Listed below are effective electron mass and effective hole mass of 16 crystals that contain tellurium. Every value was calculated with PBEsol using VASP. Not all of these crystals are known to exist outside calculations. Results of this kind do not show which ones can be made.

| crystal | electron mass (mₑ) | hole mass (mₑ) |
|---|---|---|
| Be3HgTe2S2 (P3m1) | 0.23 | 0.39 |
| MgZnCdTe3 (P3m1) | 0.10 | 0.22 |
| ZnCd4Te3Se2 (Imm2) | 0.05 | 0.14 |
| Mg2ZnCd3Te6 (P31m) | 0.10 | 0.27 |
| Mg2Cd2HgTe5 (R3m) | 0.06 | 0.14 |
| Al2Ag2TeSe3 (C2) | 0.11 | 0.28 |
| LiIn5Te8 (C2) | 0.09 | 0.23 |
| Mg2CdHgTe4 (Cm) | 0.10 | 0.24 |
| Zn3BeTe4 (R3m) | 0.11 | 0.22 |
| Mg2Zn2Cd4Te5Se3 (Pm) | 0.08 | 0.23 |
| Na2YTe2F (Cmmm) | 0.33 | 0.64 |
| MgZn5TeSe3S2 (Pm) | 0.12 | 0.31 |
| Zn3CdTeSeS2 (Cm) | 0.11 | 0.24 |
| Zn4Cd6TeSe3S6 (P1) | 0.10 | 0.23 |
| Mg2Cd3HgTe6 (C2) | 0.08 | 0.20 |
| Cd5Te2Se2S (Imm2) | 0.05 | 0.13 |

- A tendency is clear: where the effective hole mass is larger, the effective electron mass is mostly larger too.
- Mg2ZnCd3Te6 runs against this: its effective hole mass is larger than that of Zn3BeTe4 (0.27 mₑ against 0.22 mₑ), yet its effective electron mass, 0.10 mₑ, is smaller than the 0.11 mₑ of Zn3BeTe4.
- On average, the effective hole mass is 0.20 mₑ for the 10 crystals that contain cadmium and 0.35 mₑ for the others.